Band gap and effective electron mass of crystals that contain cadmium

We calculate the band gap and effective electron mass of 14 crystals that contain cadmium with PBEsol, using GPAW 26.7.0, and collect the results below. The mean atomic mass does not come from the calculations. It follows directly from the formula. The calculations say nothing about whether each of these crystals can be made. Some of them exist only on paper.

| crystal | structure | band gap (eV) | mean atomic mass (u) | electron mass (mₑ) |
|---|---|---|---|---|
| Cd8Te6SeS | F-43m | 0.49 | 111 | 0.05 |
| ZnCd7Se8 | P3m1 | 0.53 | 93 | 0.06 |
| CdCu2SiSe4 | I-4 | 0.41 | 73 | 0.06 |
| MgZn3Cd4Te8 | I-4m2 | 0.93 | 106 | 0.08 |
| ZnCd7S8 | P3m1 | 1.09 | 69 | 0.12 |
| Cd3TeO6 | P2_1/c | 0.60 | 56 | 0.17 |
| HfZnCdSnO6 | R3 | 2.21 | 57 | 0.28 |
| CdPbS2 | P-4m2 | 1.03 | 96 | 0.33 |
| Cs2CdPbCl6 | Fm-3m | 2.29 | 80 | 0.33 |
| Ba2CdGe2O7 | P-42_1m | 2.87 | 54 | 0.37 |
| Zr2CdHgS6 | R32 | 0.79 | 69 | 0.39 |
| MgTiCdSnO6 | R3 | 2.57 | 40 | 0.43 |
| AlCdSbS4 | I-4 | 0.83 | 56 | 0.48 |
| VCd2BO6 | R3 | 2.07 | 38 | 1.05 |

The effective electron mass ranges from 0.05 mₑ for Cd8Te6SeS up to 1.05 mₑ for VCd2BO6. Crystals with a higher mean atomic mass mostly have a smaller effective electron mass. The trend fails for CdPbS2 against ZnCd7S8: CdPbS2 leads in mean atomic mass (96 u against 69 u), but its effective electron mass is larger (0.33 mₑ against 0.12 mₑ). For the 3 crystals that contain selenium, the effective electron mass averages 0.06 mₑ. The rest average 0.37 mₑ.